**Shear modulus, elastic constant C33, bulk modulus and mean nearest-neighbour distance of crystals of three elements**

The shear modulus, elastic constant C33, bulk modulus and mean nearest-neighbour distance shown for the following 9 crystals of three elements were obtained by calculation, with HSE12s as the method and the unnamed code as the code.

| crystal | structure | shear modulus (GPa) | C33 (GPa) | bulk modulus (GPa) | mean nearest-neighbour distance (Å) |
|---|---|---|---|---|---|
| YAgS2 | P-42_1m | 33 | 101.44 | 69.60 | 2.637 |
| ScAgS2 | P-42_1m | 35 | 120.02 | 74.23 | 2.555 |
| LaZnSi | P6_3/mmc | 62 | 121.20 | 78.98 | 2.725 |
| SrIrAs | P6_3/mmc | 36 | 103.74 | 92.33 | 2.707 |
| Al3NiAg2 | P4/mmm | 40 | 112.80 | 103.03 | 2.653 |
| Ti2Pb2O5 | P4/mmm | 49 | 80.19 | 107.28 | 2.120 |
| Sr2Ti2O5 | P4/mmm | 73 | 173.17 | 152.87 | 2.110 |
| HfTaGe | I4/mmm | 83 | 334.75 | 170.78 | 2.758 |
| TaNbGe | I4/mmm | 64 | 399.09 | 193.33 | 2.657 |

Crystals with a higher shear modulus tend to have a higher elastic constant C33 as well. The trend does not hold for Ti2Pb2O5 and ScAgS2. Although Ti2Pb2O5 has a higher shear modulus (49 GPa versus 35 GPa), its elastic constant C33 is lower, at 80.19 GPa compared with 120.02 GPa.